### Ionisation energy and band gap across a set of films that contain oxygen

Here we look at 9 films that contain oxygen. For each one, the ionisation energy and band gap were computed with HSE06@PBE, using GPAW 26.7.0, and the results are collected in the table. Before these calculations, the crystal structures had been relaxed with a different method, PBEsol.

```
crystal	crystal structure	film	ionisation energy (eV)	band gap (eV)
BeO(10-10)	wurtzite	9.3 Å	8.41	7.311
SiO2(0001)	P3_221	12.7 Å	9.73	5.697
HfO2(001)	P2_1/c	10.4 Å	8.33	5.559
YTaO4(010)	P2_1/c	7.4 Å	8.65	5.384
SrHfO3(100)	I4/mcm	5.7 Å	6.51	5.089
Al2O3(11-20)	R-3c	9.5 Å	8.29	5.043
LaSbO4(010)	Pbcn	12.9 Å	6.50	4.412
MgZnO2(11-20)	P3m1	6.5 Å	7.27	4.002
LaYO3(11-20)	P3m1	5.7 Å	5.02	3.878
```

In this table, ionisation energy and band gap tend to move in the same direction, with a higher ionisation energy in most cases pairing with a larger band gap. The trend breaks for SiO2(0001) and BeO(10-10): SiO2(0001) has a higher ionisation energy (9.73 eV, against 8.41 eV for BeO(10-10)), but the band gap of SiO2(0001) is smaller, at 5.697 eV against 7.311 eV. Of all the crystals listed, SiO2(0001) has the highest ionisation energy and LaYO3(11-20) the lowest ionisation energy, with 9.73 eV and 5.02 eV.